For 16 crystals that contain titanium I calculated maximum zone-centre phonon frequency without LO shift and Debye temperature with PBEsol. The runs were done in the unnamed plane-wave code, and the results are in the table.

```
crystal	structure	max. phonon at Γ, no LO shift (cm⁻¹)	elastic Debye temperature (K)
Ti2Pd3WGe3	Amm2	277.43	379.8
Ti3Co4Cu	R-3m	305.48	330.1
TiIrSi2	Pmmm	404.15	281.2
ZrHfTi2Si4	Pm	437.17	532.2
TiAlCu	Imma	498.91	538.5
Zr2TiNbN4	P4/mmm	559.35	717.9
ZrHfTi4N6	C2/m	584.37	753.2
Ti2NbMoN4	Cmmm	612.03	718.0
Y3TiN4	Cmmm	627.33	681.6
Ti3VCN3	P4mm	657.34	937.3
Hf2TiNbC4	C2/m	715.50	659.6
MgTi2PbO6	Pmm2	771.42	293.4
MgTiGeO5	Amm2	792.54	630.1
TiO2	C2/m	835.71	608.7
Hf2TiO6	C222	954.29	177.3
ZrTiO4	Pmc2_1	965.48	341.7
```

In this set, maximum zone-centre phonon frequency without LO shift does not follow Debye temperature in any clear way. 5 of the crystals contain nitrogen. Their mean Debye temperature is 761.6 K, compared with 433.9 K for the rest. The highest Debye temperature in the table belongs to Ti3VCN3 (937.3 K), the lowest to Hf2TiO6 (177.3 K).